Crystals of space group I-4m2: minimum direct gaps

Calculated values (PBE+D4, CP2K 2026.2) of the minimum direct gaps for 6 crystals of space group I-4m2 follow. The crystal structures were relaxed beforehand with PBE. Unlike the other columns, the mean atomic mass needs no calculation beyond the formula.

```
crystal,mean atomic mass (u),minimum direct gap (eV)
Zn4CdS5,53.42,1.66
Ga5As2P3,59.14,0.91
Zn5Se3S2,62.79,1.41
Zn4CdSe5,76.88,0.90
Cd5Te2S3,91.34,0.43
Zn4CdTe5,101.19,0.89
```

As a rule, a higher mean atomic mass goes with a smaller minimum direct gap, though not in every case. Zn5Se3S2 and Ga5As2P3 do not fit. The mean atomic mass is higher for Zn5Se3S2 (62.79 u against 59.14 u), while the minimum direct gap of Zn5Se3S2 is larger (1.41 eV against 0.91 eV).